The following band gap, formation energy, mean nearest-neighbour distance and density values were obtained from SIESTA 5.4.2 calculations with LDA. The set comprised 10 crystals of 5 elements.

```
crystal        structure  band gap (eV)  formation energy (eV/atom)  mean nearest-neighbour distance (Å)  density (g/cm³)
CaZrTiPbO6           I-4          2.562                      -3.262                                 2.07            6.563
CaCdCu2Sn4O8        I4mm          0.000                      -1.468                                 2.10            6.466
YSc3In2P2N4         C2/m          0.000                      -1.240                                 2.27            5.421
YSc3In2P5N          C2/m          0.000                      -0.984                                 2.46            4.713
HfNbCo4Mo2Si4         Pm          0.000                      -0.761                                 2.35            8.907
Sn2Pb2P2BrCl        P2/m          0.000                      -0.534                                 2.88            6.596
Hf2W2Te6SeS           Pm          0.000                      -0.467                                 2.65            8.960
Cd2Hg2TeSeS2        Amm2          0.000                      -0.375                                 2.57            6.809
HgSn2PbTe3Se        Amm2          0.000                      -0.317                                 2.90            7.941
In2CuAgTe2Se2         C2          0.000                      -0.227                                 2.53            6.014
```

In2CuAgTe2Se2 came out with the highest formation energy, -0.227 eV/atom. At the other end, CaZrTiPbO6 gave -3.262 eV/atom. As a rule, where the formation energy was higher, the mean nearest-neighbour distance was larger too. Against the tendency, In2CuAgTe2Se2 shows a higher formation energy than Sn2Pb2P2BrCl (-0.227 eV/atom vs. -0.534 eV/atom), while its mean nearest-neighbour distance is smaller (2.53 Å vs. 2.88 Å). Of the entries, 4 contain selenium. Their mean formation energy was -0.347 eV/atom, against -1.375 eV/atom for the others.